The table below lists the band gap and mean nearest-neighbour distance of 8 single layers, calculated with revPBE+D3(BJ) in SIESTA.

```
crystal	band gap (eV)	mean nearest-neighbour distance (Å)
ZnAl2S4	0.000	2.282
In2SeS	1.862	2.625
SnSeS	0.951	2.662
BiSbTe2S	1.014	2.943
Ga2SeS	2.422	2.434
BiSbTe2Se	0.896	3.030
Sn4TeSe4S3	0.740	2.696
InSbTe2S	0.271	2.866
```

Sorting by the mean nearest-neighbour distance does not put the band gap in any recognisable order here. At the top of the range in mean nearest-neighbour distance sits BiSbTe2Se with 3.030 Å, and at the bottom ZnAl2S4 with 2.282 Å.